Grüneisen parameter and elastic constant C11 for crystals that contain gold

This table holds calculated Grüneisen parameter and elastic constant C11 for 12 crystals that contain gold. The method was PBEsol, and the program was Quantum ESPRESSO.

| crystal | Grüneisen parameter at 300 K | C11 (GPa) |
|---|---|---|
| BaAuSb (P6_3/mmc) | 1.514 | 120 |
| Li2AuSn (F-43m) | 1.750 | 81 |
| YAuPb (half-Heusler) | 1.760 | 125 |
| Li2AuGe (F-43m) | 1.796 | 90 |
| Hf2Au (I4/mmm) | 1.807 | 228 |
| MgScAu2 (Heusler) | 2.105 | 137 |
| YAu2 (I4/mmm) | 2.222 | 142 |
| HfAu2 (I4/mmm) | 2.301 | 192 |
| BeAu (CsCl type) | 2.699 | 220 |
| Zn2AgAu (Heusler) | 2.959 | 142 |
| ZnAu (CsCl type) | 3.426 | 153 |
| InAu3 (Cu3Au type) | 4.157 | 160 |

Of all entries, Hf2Au shows the highest elastic constant C11, 228 GPa. At the other end is Li2AuSn, with 81 GPa. In most cases, where the Grüneisen parameter is larger, the elastic constant C11 is higher.

Compare Zn2AgAu and Hf2Au. Zn2AgAu has the larger Grüneisen parameter, 2.959 against 1.807. Its elastic constant C11, 142 GPa, is still lower than the 228 GPa of Hf2Au. Grüneisen parameter: 1.796 for Li2AuGe, 1.807 for Hf2Au. Elastic constant C11: 90 GPa and 228 GPa. Close in the first, clearly apart in the second.